Here we have 13 platinum-doped crystals, and the table gives their density of states near the Fermi level and substitution energy as we calculate them with PBEsol in VASP.

| crystal | crystal structure | defect | DOS within 0.4 eV of the Fermi level (states/eV per atom) | substitution energy (eV) |
|---|---|---|---|---|
| Rh | fcc | Pt-doped, cell of 27 atoms | 1.4 | -0.1 |
| TiN | rock salt | Pt-doped, cell of 54 atoms | 0.4 | 7.9 |
| HfTiIr2Si4 | Pm | Pt-doped, cell of 32 atoms | 0.5 | -0.1 |
| LaNi2Ge2 | I4/mmm | Pt-doped, cell of 25 atoms | 0.7 | -0.5 |
| Ag3Au | Cu3Au type | Pt-doped, cell of 32 atoms | 0.3 | 0.2 |
| NbAl2Ru | I-4m2 | Pt-doped, cell of 32 atoms | 0.5 | -0.6 |
| Sr2TiFeO6 | P4/mmm | Pt-doped, cell of 40 atoms | 0.2 | 8.3 |
| Ni3C | R-3c | Pt-doped, cell of 32 atoms | 0.6 | 0.5 |
| AlCo | WC type | Pt-doped, cell of 36 atoms | 0.7 | -1.0 |
| CuRh2Se4 | spinel | Pt-doped, cell of 28 atoms | 0.4 | 0.1 |
| YRh2Si2 | I4/mmm | Pt-doped, cell of 25 atoms | 0.4 | 0.1 |
| CuAu3 | Cu3Au type | Pt-doped, cell of 32 atoms | 0.3 | 0.4 |
| Nb3Au | Pm-3n | Pt-doped, cell of 32 atoms | 1.1 | -1.2 |

The table shows a clear tendency. Crystals whose density of states near the Fermi level is higher mostly have a substitution energy that is lower. One exception shows up with Pt-doped Ni3C and Pt-doped CuRh2Se4: Pt-doped Ni3C has the higher density of states near the Fermi level (0.6 states/eV per atom against 0.4 states/eV per atom), and still its substitution energy is higher, 0.5 eV against 0.1 eV. The same thing happens with Pt-doped Rh and Pt-doped NbAl2Ru. Going from Pt-doped NbAl2Ru to Pt-doped Rh, the density of states near the Fermi level rises from 0.5 states/eV per atom to 1.4 states/eV per atom, and still the substitution energy of Pt-doped Rh, at -0.1 eV, is higher than the -0.6 eV of Pt-doped NbAl2Ru. The defects are neutral, and their energies are for atoms exchanged with the pure elements.